Computed values for crystals that contain indium: effective electron mass, elastic constant C44 and formation energy

Calculations with PBEsol+D3 in SIESTA 5.4.2 gave the effective electron mass, elastic constant C44 and formation energy of 8 crystals that contain indium. The table below shows the results.

| crystal | structure | electron mass (mₑ) | C44 (GPa) | formation energy (eV/atom) |
|---|---|---|---|---|
| InSe | P6_3/mmc | 0.1 | 9.8 | -0.521 |
| In2SeS | P6_3mc | 0.1 | 13.1 | -0.593 |
| In2HgS4 | I-4 | 0.1 | 26.7 | -0.639 |
| InBiTeSe2 | R3m | 0.2 | 20.7 | -0.381 |
| ZnIn2SnO6 | R3 | 0.2 | 54.7 | -1.697 |
| AlGaIn2O6 | P-6m2 | 0.2 | 99.5 | -2.140 |
| LiInO2 | R-3m | 0.3 | 41.2 | -1.922 |
| LiInS2 | R-3m | 0.4 | 38.8 | -1.130 |

The elastic constant C44 and the formation energy tend to move in opposite directions. A higher elastic constant C44 usually goes with a lower formation energy. InBiTeSe2 and InSe are an exception. InBiTeSe2 has the higher elastic constant C44 (20.7 GPa against 9.8 GPa). Yet its formation energy is higher, at -0.381 eV/atom against -0.521 eV/atom. The mean elastic constant C44 is 65.1 GPa for the 3 crystals that contain oxygen. It is 21.8 GPa for the rest. The calculations say nothing about whether every crystal here can be made. Some have so far been described only on paper.